## Table of minimum optical phonon frequency, mean nearest-neighbour distance, maximum zone-centre phonon frequency without LO shift and formation energy for crystals that contain zirconium

Listed below are 11 crystals that contain zirconium together with their minimum optical phonon frequency, mean nearest-neighbour distance, maximum zone-centre phonon frequency without LO shift and formation energy, as obtained from calculations with PET-OMAD-S in UPET 0.3.1.

| crystal | structure | min. optical phonon at Γ (cm⁻¹) | mean nearest-neighbour distance (Å) | max. phonon at Γ, no LO shift (cm⁻¹) | formation energy (eV/atom) |
|---|---|---|---|---|---|
| ZrHf4C5 | C2/m | 119.5 | 2.30 | 643.4 | -0.99 |
| ZrHfSi4 | F222 | 127.9 | 2.65 | 354.4 | -0.63 |
| ZrHfTa2W2 | Pmma | 83.0 | 2.84 | 243.7 | -0.05 |
| ZrTiNb4N6 | C2 | -111.8 | 2.14 | 605.4 | -1.45 |
| Zr2Al3Sn3 | P-4m2 | -38.0 | 2.94 | 264.6 | -0.27 |
| ZrSi2Ge3 | Cm | 53.6 | 2.44 | 421.1 | -0.03 |
| Zr4Al2CN | P-3m1 | 67.7 | 2.44 | 587.5 | -0.97 |
| Zr2TiTaSi8 | Amm2 | 127.2 | 2.53 | 447.9 | -0.65 |
| ZrAl2 | Fddd | 25.9 | 2.69 | 348.3 | -0.28 |
| Zr2HfN3 | Cm | 125.6 | 2.25 | 635.9 | -1.93 |
| ZrTiNb2Si4 | Pmm2 | -45.5 | 2.60 | 394.3 | -0.52 |

Of all crystals listed, Zr2Al3Sn3 shows the largest mean nearest-neighbour distance (2.94 Å). At the other end of the range stands ZrTiNb4N6, with 2.14 Å. In general, the mean nearest-neighbour distance is smaller where the maximum zone-centre phonon frequency without LO shift is higher. A counterexample is provided by ZrHf4C5 and ZrTiNb4N6. The former has the higher maximum zone-centre phonon frequency without LO shift, 643.4 cm⁻¹ as opposed to 605.4 cm⁻¹, but the larger mean nearest-neighbour distance, 2.30 Å as opposed to 2.14 Å.

The phonon frequencies are listed in the table, where imaginary values are reported as negative numbers. Any such value implies that the structure is unstable in this configuration.